Band gaps of crystals that contain titanium

Listed here are 11 crystals that contain titanium together with their band gaps. The values were computed with TPSS in Quantum ESPRESSO. The structures used were those relaxed previously with PBE, a separate method. Mean atomic masses follow from the formulas alone and are not part of the computed results.

```
crystal,structure,band gap (eV),mean atomic mass (u)
TiSiC2,P3m1,1.10,25
NaTi2O3,P-3m1,0.00,28
Zr2TiSiO8,I-4m2,3.75,32
TiSi,Pnma,0.00,38
Sr3ZrTi2O9,P4/mmm,1.96,40
BaSrTi2O6,P4/mmm,1.98,42
BaTiO3,P4mm,2.01,47
LaTiTaO6,Pna2_1,3.23,52
TiPdSi2,Pmn2_1,0.00,53
TiTaNb4N6,P3m1,0.00,57
YZrHfTi,Cm,0.00,102
```

The 6 crystals that contain oxygen have a mean band gap of 2.15 eV. The others have a mean of 0.22 eV. No clear connection between the band gap and the mean atomic mass is apparent in these data.